**Net spin moment per atom, formation energy and volume per atom for a set of crystals that contain iridium**

This table holds calculated values for 8 crystals that contain iridium. It gives their net spin moment per atom, formation energy and volume per atom. PBE in VASP 6.6.1 was used. The mean atomic mass is not a calculated result. It follows from the formula.

```
crystal     structure  net moment per atom (μB)  formation energy (eV/atom)  mean atomic mass (u)  volume per atom (Å³)
Cr3Co3IrC7       Cmcm                      0.33                       0.597                  43.5                   9.6
Mn6IrGe4         R-3m                      1.38                       0.021                  73.9                  13.7
Co2Ir            C2/c                      1.14                       0.014                 103.4                  12.2
Mn3Ir20B6       Fm-3m                      0.31                      -0.085                 140.5                  12.9
Mn3IrC          P-4m2                      0.00                      -0.108                  73.8                  11.4
La3V4Ir4        I-43m                      0.00                      -0.374                 126.3                  21.0
Cr2IrB2          Pnnm                      0.00                      -0.381                  63.6                   9.7
Ti2IrRuO8        Cmm2                      0.07                      -1.933                  43.1                  10.8
```

The largest value of the formation energy is 0.597 eV/atom, for Cr3Co3IrC7. The smallest is -1.933 eV/atom, for Ti2IrRuO8. Crystals with a higher formation energy mostly have a larger net spin moment per atom. The tendency does not hold for Mn3IrC and Ti2IrRuO8. The formation energy of Mn3IrC is higher (-0.108 eV/atom, against -1.933 eV/atom for Ti2IrRuO8). Its net spin moment per atom is smaller (0.00 μB, against 0.07 μB).

Expect slightly large volumes from PBE. The densities will be slightly low.